**Niobium vacancies, calculated outward shift of the neighbours, maximum shift of a host atom and density of states near the Fermi level**

The table below lists the outward shift of the neighbours, maximum shift of a host atom and density of states near the Fermi level of 14 niobium vacancies, all calculated with PBE in the unnamed plane-wave code.

\begin{tabular}{lrrrrr}
\hline
crystal & crystal structure & defect & mean outward shift of neighbours (Å) & max. shift of a host atom (Å) & DOS within 0.4 eV of the Fermi level (states/eV per atom) \\
\hline
TaNb3P4 & Pm & Nb vacancy (site 2 of 3), cell of 31 atoms & -0.49 & 1.4 & 0.582 \\
HfNbW2C3 & R3m & Nb vacancy, cell of 27 atoms & 0.04 & 0.3 & 0.364 \\
TiNb & Cmmm & Nb vacancy, cell of 31 atoms & -0.18 & 0.2 & 1.644 \\
Nb5C2N3 & Cm & Nb vacancy (site 5 of 5), cell of 29 atoms & 0.16 & 0.2 & 0.417 \\
ScNbB2 & Pmn2\_1 & Nb vacancy, cell of 31 atoms & 0.02 & 0.2 & 0.580 \\
Ta3Nb2VN6 & P3 & Nb vacancy (6-fold site), cell of 35 atoms & 0.05 & 0.2 & 0.254 \\
Nb3CN2 & P-6m2 & Nb vacancy (next to 3 C and 3 N), cell of 23 atoms & 0.12 & 0.1 & 0.340 \\
ScNbC2 & R-3m & Nb vacancy, −0.5\% biaxial strain in the (0001) plane, cell of 27 atoms & 0.11 & 0.1 & 0.360 \\
HfTa2Nb2C5 & R3m & Nb vacancy (site 2 of 2), cell of 29 atoms & 0.03 & 0.1 & 0.273 \\
Ta3Nb2C5 & R-3m & Nb vacancy, cell of 39 atoms & 0.03 & 0.1 & 0.309 \\
TaNb3AsP3 & Pmm2 & Nb vacancy (next to 4 As and 2 P), cell of 31 atoms & -0.07 & 0.1 & 0.428 \\
Nb2AsP & Imm2 & Nb vacancy (next to 4 As and 2 P), +2\% biaxial strain in the (001) plane, cell of 35 atoms & -0.04 & 0.1 & 0.450 \\
NbC & rock salt & Nb vacancy, cell of 53 atoms & 0.03 & 0.1 & 0.339 \\
Nb2CrB2 & P4/mbm & Nb vacancy, cell of 29 atoms & -0.01 & 0.0 & 0.481 \\
\hline
\end{tabular}

The outward shift of the neighbours is largest for the Nb vacancy in Nb5C2N3 (0.16 Å) and smallest for the Nb vacancy in TaNb3P4 (-0.49 Å). By and large, the outward shift of the neighbours falls as the density of states near the Fermi level rises. Crystals whose density of states near the Fermi level is higher tend to have an outward shift of the neighbours that is smaller. Compare the Nb vacancy in Nb5C2N3 and the Nb vacancy in HfTa2Nb2C5. Although the Nb vacancy in Nb5C2N3 has the higher density of states near the Fermi level (0.417 states/eV per atom, with 0.273 states/eV per atom for the Nb vacancy in HfTa2Nb2C5), its outward shift of the neighbours is larger, at 0.16 Å against 0.03 Å. The Nb vacancy in TaNb3P4 and the Nb vacancy in ScNbB2 have almost the same density of states near the Fermi level (0.582 states/eV per atom and 0.580 states/eV per atom), yet their values of outward shift of the neighbours differ clearly: -0.49 Å against 0.02 Å.